We calculated the minimum direct gap, density and mean nearest-neighbour distance of 13 crystals that contain nitrogen with LDA. The calculations were run in VASP, and the results are collected in the table below.

| crystal | structure | minimum direct gap (eV) | density (g/cm³) | mean nearest-neighbour distance (Å) |
|---|---|---|---|---|
| In2TeN | Ama2 | 0.57 | 6.038 | 2.44 |
| YInAsN | P3m1 | 0.77 | 5.576 | 2.29 |
| YScInN3 | Cmmm | 0.43 | 6.448 | 2.27 |
| Sc3InN4 | R-3m | 1.52 | 5.636 | 2.23 |
| Sc2GaN3 | C2/m | 1.00 | 5.372 | 2.14 |
| Sc2Al3GaN6 | P3m1 | 1.77 | 4.854 | 2.08 |
| NbAgN2 | R-3m | 0.73 | 7.395 | 2.04 |
| Y2AlGa2InN6 | P1 | 2.42 | 5.649 | 1.97 |
| In5BN6 | P31m | 0.24 | 7.099 | 1.89 |
| KLi2BN2 | I4/mmm | 3.88 | 2.315 | 1.83 |
| HfSi5N8 | Pm | 3.03 | 4.545 | 1.74 |
| GaN | R-3m | 1.25 | 6.025 | 1.73 |
| RbKH4N2 | Pm | 2.16 | 2.567 | 1.47 |

The minimum direct gap ranges from 0.24 eV for In5BN6 to 3.88 eV for KLi2BN2. Broadly, the density moves against the minimum direct gap: a larger minimum direct gap mostly goes with a lower density. Y2AlGa2InN6 and Sc2GaN3 show an exception. The minimum direct gap is larger for Y2AlGa2InN6 (2.42 eV, against 1.00 eV for Sc2GaN3), yet the density of Y2AlGa2InN6 is higher: 5.649 g/cm³ against 5.372 g/cm³. NbAgN2 and YScInN3 likewise go against the tendency. Of the two, NbAgN2 has the larger minimum direct gap (0.73 eV, compared with 0.43 eV for YScInN3), and still its density of 7.395 g/cm³ is higher than the 6.448 g/cm³ of YScInN3.